## Crystals of the WC type, degree of spin polarisation near the Fermi level, lattice parameter c and density of states near the Fermi level from calculation

This table gives degree of spin polarisation near the Fermi level, lattice parameter c and density of states near the Fermi level for 12 crystals of the WC type, all values calculated with r2SCAN in VASP.

| crystal | degree of spin polarisation (%) | c (Å) | DOS within 0.2 eV of the Fermi level (states/eV per atom) |
|---|---|---|---|
| CoCu | 44 | 4.2572 | 0.5 |
| NiPt | 71 | 4.1608 | 1.1 |
| NbCo | 33 | 4.2467 | 1.0 |
| NiPd | 81 | 4.1496 | 1.4 |
| FeNi | 64 | 4.1256 | 0.7 |
| CoAg | 46 | 4.6144 | 0.5 |
| VC | 9 | 2.6632 | 0.4 |
| FeCu | 49 | 4.2884 | 0.6 |
| TiN | 40 | 2.7129 | 0.4 |
| FeCo | 75 | 4.3124 | 1.0 |
| CoPd | 73 | 4.2342 | 0.9 |
| NiAg | 62 | 4.3923 | 1.0 |

The mean density of states near the Fermi level is 1.1 states/eV per atom for the 4 crystals that contain nickel and 0.7 states/eV per atom for the remainder. In most cases the degree of spin polarisation near the Fermi level is higher where the density of states near the Fermi level is higher. NbCo departs from this: its density of states near the Fermi level is higher than that of FeCu (1.0 states/eV per atom against 0.6 states/eV per atom), yet its degree of spin polarisation near the Fermi level is lower (33 % against 49 %).